The table lists the band gap, volume per atom and density of 6 crystals of space group Immm, all calculated with r2SCAN+D3(BJ) in VASP 6.6.1.

| crystal | band gap (eV) | volume per atom (Å³) | density (g/cm³) |
|---|---|---|---|
| LiC | 3.700 | 11.4 | 1.4 |
| BiSbS3 | 0.000 | 24.6 | 5.8 |
| Br | 0.000 | 29.6 | 4.5 |
| NbI2Cl2 | 1.189 | 30.2 | 4.6 |
| TaI2Cl2 | 1.361 | 30.3 | 5.5 |
| Sb2Te3 | 0.000 | 31.0 | 6.7 |

Sort by density and the volume per atom mostly climbs along, though a few crystals step out of line. Take BiSbS3 and NbI2Cl2: the density is higher for BiSbS3 (5.8 g/cm³ against 4.6 g/cm³), but the volume per atom is smaller (24.6 Å³ against 30.2 Å³). The relation we use is simple. Density in g/cm³ equals 1.6605 times the mean atomic mass in u, divided by the volume per atom in Å³.